In the table below, 15 crystals that contain niobium are listed together with their formation energy, mean nearest-neighbour distance and density, which were calculated with LDA using GPAW. Unlike the other columns, the mean atomic mass was not calculated but derived from the formula.

```
crystal,structure,formation energy (eV/atom),mean nearest-neighbour distance (Å),density (g/cm³),mean atomic mass (u)
NbAg2Rh,P4/mmm,0.1499,2.6182,10.9,102.89
Nb3V3Sn2,R32,-0.1411,2.5930,8.6,83.62
TaNbCo6,P4/mmm,-0.3076,2.5139,11.6,78.43
TaNbC2,P-6,-0.1214,2.1346,10.6,74.47
Nb3AsP2,Fdd2,-0.9996,2.5164,7.3,69.26
TaNbVN3,P3m1,-1.5250,2.1316,10.5,61.14
NbSnS4,P-6m2,-0.7157,2.5131,4.9,56.64
Nb6C5,C2/m,-0.7263,2.1174,8.0,56.14
Nb2VMoSi8,P4/mmm,-0.5272,2.5781,5.7,46.45
KLaNb2O6,I-42m,-3.1478,2.1198,6.2,45.98
NbAl6Mo,C2/m,-0.3539,2.6555,4.9,43.84
NbO2,rutile,-2.9509,1.9893,6.1,41.63
NbSiC2,Cm,0.0496,1.9253,5.4,36.25
KNbO3,Amm2,-2.9397,2.0407,4.8,36.00
NbAlO4,Cmmm,-3.1712,1.9236,5.1,30.65
```

For most entries, a higher mean atomic mass is accompanied by a larger mean nearest-neighbour distance. TaNbC2 and NbAl6Mo run against this tendency. Although TaNbC2 has the higher mean atomic mass (74.47 u, compared with 43.84 u for NbAl6Mo), its mean nearest-neighbour distance of 2.1346 Å is smaller than the 2.6555 Å of NbAl6Mo.